Computed mean nearest-neighbour distance and surface energy of selected films that contain iridium

We report calculated mean nearest-neighbour distance and surface energy for 9 films that contain iridium. Calculations used SevenNet-0 in SevenNet.

| crystal | crystal structure | film | mean nearest-neighbour distance (Å) | surface energy (J/m²) |
|---|---|---|---|---|
| Na4IrO4(001) | I4/m | 9.5 Å | 2.10 | 0.37 |
| Ba2IrO4(100) | I4/mmm | 10.0 Å | 2.23 | 0.68 |
| NiIrSi2(110) | Pmm2 | 6.7 Å | 2.37 | 0.82 |
| IrAs2(001) | P2_1/c | 5.7 Å | 2.42 | 0.83 |
| IrRu(11-20) | WC type | 6.8 Å | 2.50 | 3.06 |
| HfIrSi2(100) | Pmn2_1 | 6.1 Å | 2.50 | 1.06 |
| CoIr(10-10) | NiAs type | 6.9 Å | 2.51 | 2.32 |
| NiIr(110) | P4/mmm | 7.5 Å | 2.56 | 2.42 |
| Pt4Ir(001) | I4/m | 7.9 Å | 2.68 | 1.96 |

IrRu(11-20) has the highest surface energy in the table (3.06 J/m²), and Na4IrO4(001) has the lowest surface energy (0.37 J/m²). Crystals with a larger mean nearest-neighbour distance tend to have a higher surface energy. Pt4Ir(001) deviates from this trend: its mean nearest-neighbour distance (2.68 Å) exceeds that of IrRu(11-20) (2.50 Å), yet its surface energy (1.96 J/m²) is lower than that of IrRu(11-20) (3.06 J/m²).